### Substitution energy and distance to the site's neighbours in point defects in crystals that contain tellurium, calculated values

The substitution energy and distance to the site's neighbours of 15 point defects in crystals that contain tellurium are given below. Each value is a calculated result. The calculations used MACE-MPA-0 in MACE 0.3.16.

```
crystal,crystal structure,defect,substitution energy (eV),mean distance to neighbours (Å)
InBi2SbTe6,–,"Pb-doped, sheet, cell of 20 atoms",0.0,3.262
GeSb2Te3Se,–,"Sn-doped, sheet, cell of 28 atoms",-0.4,3.126
Pb5Te3Se2,R-3m,"Li-doped, cell of 30 atoms",-0.5,3.059
MgCdTe2,R3m,"Sb-doped, −2% biaxial strain in the (0001) plane, cell of 28 atoms",2.8,3.029
MgZn6Te2Se5,R3m,"Sb-doped, cell of 42 atoms",1.9,2.979
Nb3Te,Pm-3n,"Se-doped, cell of 32 atoms",0.5,2.950
In2CuAgTe4,I-4,"Ge-doped, cell of 32 atoms",1.0,2.806
HgTe,zinc blende,"Mn-doped, cell of 32 atoms",0.0,2.764
TiPtTe2Se2,–,"Cl-doped, sheet, cell of 24 atoms",-1.3,2.613
MoTe2,–,"Se-doped, sheet, cell of 36 atoms",-0.5,2.559
ZnCd3Te2S2,Cmm2,"Ga-doped, cell of 32 atoms",0.4,2.541
MgTe,Cmc2_1,"P-doped, +1.5% biaxial strain in the (10-10) plane, cell of 32 atoms",0.8,2.484
MnPTe3,–,"Be-doped, sheet, cell of 30 atoms",-1.0,2.306
Zn3Hg3Te2Se3S,P31m,"B-doped, cell of 36 atoms",2.7,2.225
Sc6TeO12,R-3,"Ga-doped, cell of 38 atoms",4.7,2.110
```

The highest substitution energy belongs to Ga-doped Sc6TeO12, with 4.7 eV. The lowest belongs to Cl-doped TiPtTe2Se2, with −1.3 eV. Knowing the substitution energy does not help to predict the distance to the site's neighbours for these crystals.

The defect energies use the pure elements as the source and sink of atoms. The defects are neutral.